Calculated values of distance to the site's neighbours and maximum gap near the Fermi level are given below for 19 point defects in crystals that contain phosphorus. All calculations were performed with r2SCAN in the unnamed code.

\begin{tabular}{lrrrr}
\hline
crystal & crystal structure & defect & mean distance to neighbours (Å) & max. gap near the Fermi level (eV) \\
\hline
Na2PS3 & C2/m & Ca-doped, cell of 36 atoms & 2.849 & 2.674 \\
GaAlP2 & P3m1 & Sn-doped, cell of 36 atoms & 2.535 & 1.609 \\
AlGa5P6 & C222 & Si-doped, cell of 24 atoms & 2.389 & 1.475 \\
AlGaIn2P4 & Cm & 12.5\% C & 2.133 & 1.377 \\
Cd2Si2As3P & C2 & Ag-doped, cell of 32 atoms & 2.566 & 1.299 \\
AlInAsP & R3m & Si-doped, +3\% biaxial strain in the (0001) plane, cell of 28 atoms & 2.535 & 1.299 \\
Ga5As4P & Cm & Si-doped, cell of 50 atoms & 2.377 & 1.226 \\
Ga4In3As2P5 & Cm & Se-doped, cell of 28 atoms & 2.606 & 1.067 \\
InP & wurtzite & As-doped, cell of 36 atoms & 2.620 & 1.038 \\
AlIn5AsP5 & P3m1 & Cd-doped, cell of 48 atoms & 2.587 & 1.032 \\
SrCaZn4P4 & C2/m & Al-doped, cell of 30 atoms & 2.393 & 0.968 \\
BaCuSi2P3 & P2\_1/m & Ag-doped, cell of 42 atoms & 2.498 & 0.874 \\
Ga2InP3 & Cm & Ge-doped, −3.6\% biaxial strain in the (11-20) plane, cell of 24 atoms & 2.442 & 0.856 \\
GaIn3P4 & Amm2 & 6.25\% Se & 2.687 & 0.828 \\
Ga3In4AsP6 & Cm & Sn-doped, cell of 28 atoms & 2.676 & 0.719 \\
Ga4SbAsP2 & Amm2 & Si-doped, cell of 32 atoms & 2.418 & 0.621 \\
GaIn4P5 & R3m & Pb-doped, cell of 30 atoms & 2.691 & 0.613 \\
GaIn3SbP3 & R3m & Cd-doped, cell of 32 atoms & 2.626 & 0.416 \\
Ga3B4P7 & I-4m2 & 16.7\% Ge & 2.305 & 0.300 \\
\hline
\end{tabular}

No consistent tendency links the distance to the site's neighbours to the maximum gap near the Fermi level among the listed crystals. At the top of the range in maximum gap near the Fermi level stands Ca-doped Na2PS3 with 2.674 eV. At the bottom stands Ga3B4P7 with 16.7% Ge with 0.300 eV.